## Exercise: comparing formation energy and lattice parameter a across crystals of space group P31m that contain germanium

For this exercise, 9 crystals of space group P31m that contain germanium were calculated with r2SCAN in VASP, and the table gives their formation energy and lattice parameter a. The mean atomic mass is taken from the formula, not computed in the calculations.

```
crystal      formation energy (eV/atom)  mean atomic mass (u)   a (Å)
Mg3Si2GeP6                      -0.2853                 32.30  6.7362
Mg3Si2GeAs6                     -0.2407                 54.27  7.0343
Si5Ge4Sn3                        0.1351                 65.59  7.0712
Zn3Si2GeP6                      -0.2266                 42.57  6.5528
Si6GeC5                         -0.0640                 25.10  5.5561
Si8GeSn3                         0.1519                 54.45  6.9955
Si5Ge                            0.0189                 35.51  6.6727
SiGe8Sn3                         0.0856                 80.44  7.1763
Mg3Si2GeSb6                      0.0210                 77.69  7.6376
```

The largest lattice parameter a in the table is that of Mg3Si2GeSb6, at 7.6376 Å. At the other end stands Si6GeC5, with 5.5561 Å. If we order the crystals by mean atomic mass, the lattice parameter a mostly increases along the list as well. Not every pair follows this. Although Zn3Si2GeP6 has a higher mean atomic mass than Mg3Si2GeP6 (42.57 u against 32.30 u), its lattice parameter a is smaller (6.5528 Å against 6.7362 Å). In the series Mg3Si2GeP6 6.7362 Å, Mg3Si2GeAs6 7.0343 Å, Mg3Si2GeSb6 7.6376 Å, only one element changes, and the lattice parameter a increases every time it is replaced by the next heavier one.